Survey of Poisson's ratio and Young's modulus across crystals of two elements

This table reports calculated Poisson's ratio and Young's modulus for 11 crystals of two elements. All values come from PBE calculations performed in VASP 6.6.1.

```
crystal,structure,Poisson's ratio,Young's modulus (GPa)
HfAl3,I4/mmm,0.193,195.5
NbP,NiAs type,0.254,272.3
NaS,P-62m,0.294,33.2
Ni3Sn,Cu3Au type,0.296,201.4
CoCu,WC type,0.328,171.8
TiW2,Fmmm,0.331,229.2
Ba2Te3,I4_1md,0.333,24.4
AsSe,rock salt,0.392,46.3
CdTe,NiAs type,0.422,21.7
AuPt,CsCl type,0.426,82.9
CuCl,rock salt,0.469,10.8
```

The data suggest an inverse tendency: where the Young's modulus is higher, the Poisson's ratio is usually lower. One departure from the trend concerns TiW2 and NaS. With 229.2 GPa against 33.2 GPa, TiW2 has the higher Young's modulus, but its Poisson's ratio (0.331) is higher than that of NaS (0.294).

The comparison of AuPt with Ba2Te3 gives a further exception. With 82.9 GPa, the Young's modulus of AuPt is higher than the 24.4 GPa of Ba2Te3, whereas the Poisson's ratio of AuPt, at 0.426, is higher than that of Ba2Te3, at 0.333. Of all entries, NbP has the highest Young's modulus and CuCl the lowest Young's modulus, at 272.3 GPa and 10.8 GPa respectively.